Consider the 13 sheets that contain aluminium in the table below, whose band gap and mean nearest-neighbour distance have been obtained from PBE calculations run in CP2K.

| crystal | band gap (eV) | mean nearest-neighbour distance (Å) |
|---|---|---|
| AlGaSeS | 2.19 | 2.39 |
| AlPS4 | 2.04 | 2.11 |
| Al3GaIn2S9 | 1.77 | 2.37 |
| AlInSe2 | 1.72 | 2.59 |
| Al2GaIn3Se6 | 1.62 | 2.58 |
| AlGa2In3Se6 | 1.49 | 2.58 |
| Al4Te2SeS | 1.41 | 2.52 |
| AlGaO3 | 1.39 | 1.84 |
| AlBAs2 | 1.31 | 2.07 |
| ZnAl2Se4 | 1.02 | 2.42 |
| AlInO3 | 0.65 | 1.99 |
| AlSbTe2Se | 0.62 | 2.85 |
| AlFeCl2O2 | 0.00 | 2.08 |

The band gap ranges from 0.00 eV for AlFeCl2O2 up to 2.19 eV for AlGaSeS. Sorting the crystals by mean nearest-neighbour distance leaves the band gap scattered, so within this table the two are not clearly related. If we split the table, the 3 crystals that contain oxygen come to a mean band gap of 0.68 eV, and the remaining ones to 1.52 eV. Although the mean nearest-neighbour distance of AlBAs2 (2.07 Å) is close to that of AlFeCl2O2 (2.08 Å), the two crystals differ clearly in band gap, with 1.31 eV and 0.00 eV.